Below are the mean nearest-neighbour distance, density and effective electron mass of 11 crystals that contain aluminium. All values were calculated with PBE+D3(BJ) in GPAW 26.7.0.

| crystal | mean nearest-neighbour distance (Å) | density (g/cm³) | electron mass (mₑ) |
|---|---|---|---|
| LuAlO3 (P6_3/mmc) | 1.9383 | 7.2 | 0.367 |
| AlGa2In9Se12 (P31m) | 2.6044 | 5.3 | 0.089 |
| AlIn3Se4 (P3m1) | 2.6067 | 5.1 | 0.108 |
| AlGa9In2Se12 (P31m) | 2.4762 | 5.0 | 0.113 |
| AlGaTeSe (P3m1) | 2.5333 | 4.6 | 0.129 |
| Al7GaTe4Se4 (R3m) | 2.5375 | 4.1 | 0.274 |
| LiAlI4 (I4_1md) | 2.5638 | 4.1 | 0.406 |
| Al4Te2SeS (P31m) | 2.4996 | 3.7 | 0.543 |
| AlCuCl4 (P2/m) | 2.3517 | 3.1 | 0.472 |
| AlGaS3 (Pmn2_1) | 2.2351 | 2.9 | 0.313 |
| AlCl3 (C2/m) | 2.3305 | 2.5 | 1.054 |

Crystals with a larger effective electron mass mostly had a lower density. This did not hold for LuAlO3 and AlGa9In2Se12. LuAlO3 had a larger effective electron mass (0.367 mₑ, against 0.113 mₑ for AlGa9In2Se12), and yet its density was higher: 7.2 g/cm³ against 5.0 g/cm³. The tendency also failed for LiAlI4 and AlGaS3. Here LiAlI4 was the crystal with the larger effective electron mass, 0.406 mₑ compared with 0.313 mₑ, and still its density was higher than that of AlGaS3: 4.1 g/cm³ against 2.9 g/cm³. The mean effective electron mass was 0.103 mₑ for the 3 crystals that contain indium, against 0.445 mₑ for the rest. The smallest effective electron mass in the table belonged to AlGa2In9Se12 (0.089 mₑ), the largest to AlCl3 (1.054 mₑ).